In the table that follows, 10 single layers that contain selenium are listed together with their mean nearest-neighbour distance and work function, as calculated with PBEsol in GPAW.

| crystal | mean nearest-neighbour distance (Å) | work function (eV) |
|---|---|---|
| NbW3Se4S4 | 2.4439 | 5.551 |
| VAlSe4 | 2.4771 | 5.474 |
| TiReSe4 | 2.5027 | 5.301 |
| HfTi2Se6 | 2.5605 | 5.287 |
| Ge2Sn2Se5O3 | 2.2448 | 5.281 |
| Zr2WSnSe8 | 2.5908 | 5.195 |
| HfTaSe2S2 | 2.5174 | 5.051 |
| HfNbSe4 | 2.6073 | 5.039 |
| ZrHfTe2Se2 | 2.7217 | 4.879 |
| SrSbSe2F | 2.5743 | 4.825 |

Of all entries, the work function of NbW3Se4S4 is the largest, with 5.551 eV. The work function of SrSbSe2F is the smallest, with 4.825 eV. As a rule, though not without exceptions, the crystals with the larger mean nearest-neighbour distances are those with the smaller work functions. An exception is provided by VAlSe4 and Ge2Sn2Se5O3. The mean nearest-neighbour distance is larger for VAlSe4, at 2.4771 Å compared with 2.2448 Å, yet the work function of VAlSe4 is larger, at 5.474 eV compared with 5.281 eV. When the 4 crystals that contain hafnium are taken separately, their work functions average 5.064 eV. The other crystals average 5.271 eV.